## Crystals of space group C2/m that contain oxygen and their band gap, formation energy and mean nearest-neighbour distance

The following table gives calculated values for the band gap, formation energy and mean nearest-neighbour distance of 10 crystals of space group C2/m that contain oxygen. All values come from r2SCAN+rVV10 calculations performed in the unnamed plane-wave code.

| crystal | band gap (eV) | formation energy (eV/atom) | mean nearest-neighbour distance (Å) |
|---|---|---|---|
| Sr2Sb2S3O2 | 1.289 | -1.7834 | 2.32 |
| Na2GaCoO4 | 2.043 | -1.8602 | 2.04 |
| Lu2Pb2O7 | 1.562 | -2.1934 | 2.07 |
| Mg4Cd3O7 | 1.627 | -2.1997 | 2.11 |
| Mg4Zn2CdO7 | 2.287 | -2.3207 | 2.07 |
| Nb4Cu2O11 | 0.675 | -2.4130 | 1.87 |
| AlWO4 | 1.407 | -2.7596 | 1.89 |
| Na2Nb4O11 | 3.168 | -2.7915 | 1.89 |
| Mg4HfSnO8 | 3.796 | -2.9208 | 2.02 |
| Y2Si2O7 | 5.371 | -3.5573 | 1.74 |

The mean nearest-neighbour distance is largest for Sr2Sb2S3O2, with 2.32 Å, and smallest for Y2Si2O7, with 1.74 Å. As a rule, those crystals whose mean nearest-neighbour distance is larger also have a formation energy that is higher. An exception is Mg4HfSnO8 compared with Nb4Cu2O11. Its mean nearest-neighbour distance is larger: 2.02 Å versus 1.87 Å. Its formation energy is lower: -2.9208 eV/atom versus -2.4130 eV/atom. Similarly, whereas Mg4Cd3O7 has a larger mean nearest-neighbour distance than Na2GaCoO4 (2.11 Å and 2.04 Å respectively), the formation energy of Mg4Cd3O7 is lower than that of Na2GaCoO4, with values of -2.1997 eV/atom and -1.8602 eV/atom. With mean nearest-neighbour distances of 2.04 Å and 2.02 Å, Na2GaCoO4 and Mg4HfSnO8 are almost alike in this respect, whereas their formation energies, -1.8602 eV/atom and -2.9208 eV/atom, are clearly apart. Calculations of this kind do not show whether all of these crystals can be made, and some of them exist only on paper.